### Formation energy and minimum direct gap for crystals of space group Pmm2 that contain phosphorus, as calculated

For 9 crystals of space group Pmm2 that contain phosphorus, the table gives the formation energy and minimum direct gap. These are calculated values, obtained with PBEsol in GPAW 26.7.0. The mean atomic mass column is read off the formula of each crystal and was not calculated.

```json
[
  {"crystal": "Ta2NbPO10", "mean atomic mass (u)": 46, "formation energy (eV/atom)": -2.3830, "minimum direct gap (eV)": 0.85},
  {"crystal": "Pb2SbPO6", "mean atomic mass (u)": 66, "formation energy (eV/atom)": -1.3743, "minimum direct gap (eV)": 0.85},
  {"crystal": "Sr3SbP", "mean atomic mass (u)": 83, "formation energy (eV/atom)": -0.8415, "minimum direct gap (eV)": 0.22},
  {"crystal": "Ba3SbP", "mean atomic mass (u)": 113, "formation energy (eV/atom)": -0.8060, "minimum direct gap (eV)": 0.25},
  {"crystal": "Al8AsP7", "mean atomic mass (u)": 32, "formation energy (eV/atom)": -0.5561, "minimum direct gap (eV)": 1.36},
  {"crystal": "Al8As7P", "mean atomic mass (u)": 48, "formation energy (eV/atom)": -0.4458, "minimum direct gap (eV)": 1.31},
  {"crystal": "Mg3SbP", "mean atomic mass (u)": 45, "formation energy (eV/atom)": -0.4407, "minimum direct gap (eV)": 0.28},
  {"crystal": "Al8SbAs6P", "mean atomic mass (u)": 51, "formation energy (eV/atom)": -0.3942, "minimum direct gap (eV)": 0.90},
  {"crystal": "Al4Bi2SbP", "mean atomic mass (u)": 85, "formation energy (eV/atom)": -0.0625, "minimum direct gap (eV)": 0.25}
]
```

Crystals with a larger minimum direct gap mostly have a lower mean atomic mass. One exception: Al8SbAs6P has a larger minimum direct gap than Mg3SbP (0.90 eV against 0.28 eV), while its mean atomic mass is higher (51 u against 45 u).